**Crystals that contain tin compared by formation energy, density and volume per atom**

Quantum ESPRESSO calculations at the rev-vdW-DF2 level gave the formation energy, density and volume per atom of the 10 crystals that contain tin listed here.

```
crystal      structure  formation energy (eV/atom)  density (g/cm³)  volume per atom (Å³)
Ta2Si3Sn2C3        R3m                      0.5174            7.796                  15.3
GeSnC2           P-6m2                      1.2000            5.111                  17.5
WSnS4           Pmn2_1                     −0.5361            5.519                  21.6
MoSnSe4          P-6m2                     −0.2903            6.367                  23.1
AlSnPS            P3m1                     −0.4439            3.545                  24.4
Ge2Sn2TeS3          Pm                     −0.3583            5.005                  25.1
SnPbSbF           Amm2                     −0.6384            7.279                  26.6
SnPbSeS             Pm                     −0.5449            6.739                  26.9
Ca3SnCl8          P3m1                     −2.2327            2.574                  28.1
Sn4TeSe2S           Pm                     −0.4339            5.800                  28.4
```

The highest formation energy belongs to GeSnC2, the lowest to Ca3SnCl8. Formation energy and volume per atom mostly move in opposite directions here. Ge2Sn2TeS3 runs against this: its formation energy is higher than that of WSnS4 (−0.3583 eV/atom against −0.5361 eV/atom), but its volume per atom is larger (25.1 Å³ against 21.6 Å³).